We calculated the minimum direct gap, ionisation energy and electron affinity of 7 films with (010) faces that contain selenium with PBE0@PBE. The calculations were run in GPAW 26.7.0, and the results are collected in the table below. Before these calculations, the structures had been relaxed with another method, r2SCAN.

```
crystal,crystal structure,film,minimum direct gap (eV),ionisation energy (eV),electron affinity (eV)
TlAgSe(010),Pnma,4.6 Å,2.371,4.9,2.5
Lu2Se3(010),Immm,5.5 Å,3.669,6.7,3.1
Pb3Se2S(010),Immm,6.0 Å,2.684,5.2,2.5
Mg3SnPb2Se6(010),C2/m,18.5 Å,1.490,4.6,3.1
Ge6TeSe5(010),Cm,17.8 Å,1.581,5.4,3.8
ZnCd2Te2Se(010),Imm2,6.6 Å,2.580,6.0,3.5
Zn2BeSeS2(010),Imm2,5.6 Å,4.291,6.8,2.8
```

The minimum direct gap ranges from 1.490 eV for Mg3SnPb2Se6(010) to 4.291 eV for Zn2BeSeS2(010). Broadly, the ionisation energy follows the minimum direct gap: a larger minimum direct gap mostly goes with a higher ionisation energy. One exception is TlAgSe(010). Its minimum direct gap is larger than that of Ge6TeSe5(010) (2.371 eV against 1.581 eV), yet its ionisation energy is lower (4.9 eV against 5.4 eV).